### Calculated lattice parameter a and Fermi velocity for crystals with the Heusler structure

We calculated the lattice parameter a and Fermi velocity of 8 crystals with the Heusler structure with r2SCAN, using VASP 6.6.1, and list them in the table. The mean atomic mass in the table is not a result of the calculations but follows directly from the formula.

```
crystal  mean atomic mass (u)  a (Å)  mean Fermi velocity (×10⁵ m/s)
LiMg2Hg                  64.0  6.714                            11.6
LaInAg2                 117.4  7.201                             6.7
TiTaMo2                 105.2  6.382                             5.0
AlOs2W                  147.8  6.118                             3.6
LiY2Pt                   95.0  7.035                             3.5
NbCo2Ag                  79.7  5.992                             3.3
FeRu2Bi                 116.7  6.326                             3.1
AlFe2Mo                  58.7  5.813                             1.8
```

The lattice parameter a and the Fermi velocity largely go together: a larger lattice parameter a usually comes with a higher Fermi velocity. Not every pair fits, however. Compared with TiTaMo2, LiY2Pt has the larger lattice parameter a, 7.035 Å against 6.382 Å, and still its Fermi velocity of 3.5 ×10⁵ m/s is lower than the 5.0 ×10⁵ m/s of TiTaMo2. The highest Fermi velocity belongs to LiMg2Hg (11.6 ×10⁵ m/s) and the lowest to AlFe2Mo (1.8 ×10⁵ m/s).